This brief covers 14 point defects in crystals that contain hafnium. The distance to the site's neighbours and change in volume per atom in the table come from my SevenNet-0+D3(BJ) calculations in SevenNet 0.13.0.

| crystal | crystal structure | defect | mean distance to neighbours (Å) | change in volume (%) |
|---|---|---|---|---|
| ZrHf2Se6 | P-3m1 | 4.17% P | 2.5803 | -0.41 |
| HfSeS | P3m1 | As-doped, cell of 27 atoms | 2.6646 | 1.06 |
| HfSnSe4 | P-3m1 | 16.7% Nb | 2.6043 | -1.63 |
| Hf2SeS3 | P3m1 | Sb-doped, cell of 24 atoms | 2.8953 | 5.60 |
| HfSn3S8 | P2/m | 6.25% As | 2.6299 | 0.43 |
| HfSnSe2S2 | P3m1 | 12.5% Sb | 2.9833 | 0.90 |
| HfSe2 | CdI2 type | I-doped, cell of 27 atoms | 2.9151 | 2.15 |
| Zr3HfO8 | P-4m2 | 8.33% La | 2.3773 | 1.88 |
| HfSiO4 | I4_1/amd | Ge-doped, cell of 36 atoms | 2.2098 | 3.94 |
| HfSn2S6 | C2/m | P-doped, cell of 27 atoms | 2.5942 | -1.29 |
| Hf3Se2S4 | Cm | As-doped, cell of 27 atoms | 2.6743 | 0.75 |
| HfSn3O8 | C2/m | N-doped, cell of 24 atoms | 2.1251 | 1.13 |
| HfNb3O6 | R-3 | Se-doped, cell of 40 atoms | 2.5543 | 2.24 |
| Hf2SnSe6 | P-3m1 | As-doped, cell of 36 atoms | 2.6883 | -0.94 |

For change in volume per atom, the range runs from -1.63 % for HfSnSe4 with 16.7% Nb up to 5.60 % for Sb-doped Hf2SeS3. In this table, the distance to the site's neighbours and the change in volume per atom show no clear relation. With distances to the site's neighbours of 2.8953 Å and 2.9151 Å, Sb-doped Hf2SeS3 and I-doped HfSe2 are almost alike. Their changes in volume per atom, 5.60 % and 2.15 %, are not. Mean change in volume per atom: -0.23 % for the 6 crystals that contain tin, 2.15 % for all others.